## Calculated effective hole mass and band gap of crystals that contain oxygen

Calculations with rSCAN in Quantum ESPRESSO give the effective hole mass and band gap of the 9 crystals that contain oxygen shown in the table. All structures are those obtained by prior relaxation with PBEsol. Mean atomic mass is fixed by the formula and needs no calculation.

```json
[
  {"crystal": "Li8ZrO6 (R-3)", "mean atomic mass (u)": 16, "hole mass (mₑ)": 1.358, "band gap (eV)": 5.609},
  {"crystal": "Li8HfO6 (R-3)", "mean atomic mass (u)": 22, "hole mass (mₑ)": 1.231, "band gap (eV)": 5.782},
  {"crystal": "YAlO3 (cubic perovskite)", "mean atomic mass (u)": 33, "hole mass (mₑ)": 0.749, "band gap (eV)": 3.435},
  {"crystal": "La2ScAlO6 (I4/m)", "mean atomic mass (u)": 45, "hole mass (mₑ)": 0.990, "band gap (eV)": 3.941},
  {"crystal": "Y2O3 (P-3m1)", "mean atomic mass (u)": 45, "hole mass (mₑ)": 0.930, "band gap (eV)": 4.734},
  {"crystal": "BaTiO3 (cubic perovskite)", "mean atomic mass (u)": 47, "hole mass (mₑ)": 1.163, "band gap (eV)": 2.317},
  {"crystal": "KLiTa2O6 (R32)", "mean atomic mass (u)": 50, "hole mass (mₑ)": 2.037, "band gap (eV)": 2.671},
  {"crystal": "Cs3TaNb2O9 (P4mm)", "mean atomic mass (u)": 61, "hole mass (mₑ)": 1.592, "band gap (eV)": 2.042},
  {"crystal": "La2SO2 (P-3m1)", "mean atomic mass (u)": 68, "hole mass (mₑ)": 1.452, "band gap (eV)": 3.399}
]
```

- Of the crystals listed, Li8HfO6 has the largest band gap (5.782 eV) and Cs3TaNb2O9 the smallest band gap (2.042 eV).
- Mean atomic mass and band gap tend to move in opposite directions, a higher mean atomic mass mostly going with a smaller band gap.
- Although the mean atomic mass of La2SO2 is higher than that of BaTiO3 (68 u against 47 u), its band gap is larger (3.399 eV against 2.317 eV).